### Computed volume per atom and density for crystals of space group R3

This entry records the volume per atom and density of 13 crystals of space group R3. The values came from CHGNet 0.3.0 calculations run in the chgnet package. The mean atomic mass in the table was not calculated in these runs. It follows from the formula.

| crystal | volume per atom (Å³) | density (g/cm³) | mean atomic mass (u) |
|---|---|---|---|
| ScGaBi2O6 | 13.201 | 7.9 | 63 |
| GaHgSn2O6 | 12.724 | 7.9 | 60 |
| InNi2SbO6 | 11.478 | 6.5 | 45 |
| Ga3InO6 | 10.780 | 6.5 | 42 |
| InNi2AsO6 | 10.736 | 6.2 | 40 |
| FeRuSb2O6 | 13.692 | 6.0 | 50 |
| ScTiAlBiO6 | 11.785 | 6.0 | 42 |
| InNi2PO6 | 10.028 | 5.9 | 36 |
| LaY3O6 | 15.614 | 5.3 | 50 |
| ZrTiCoNiO6 | 11.143 | 5.3 | 35 |
| Y3AlO6 | 12.905 | 5.0 | 39 |
| ScAl2GaO6 | 9.818 | 4.5 | 26 |
| AlB5N6 | 6.652 | 3.4 | 14 |

LaY3O6 came out with the largest volume per atom (15.614 Å³), while AlB5N6 had the smallest volume per atom (6.652 Å³). Crystals with a larger volume per atom mostly had a higher mean atomic mass as well. One case ran the other way: Y3AlO6, with the larger volume per atom (12.905 Å³ against 11.478 Å³ for InNi2SbO6), had a mean atomic mass of 39 u, lower than the 45 u of InNi2SbO6. Although the volume per atom was almost equal for GaHgSn2O6 and Y3AlO6 (12.724 Å³, 12.905 Å³), the mean atomic mass was 60 u for GaHgSn2O6 and 39 u for Y3AlO6.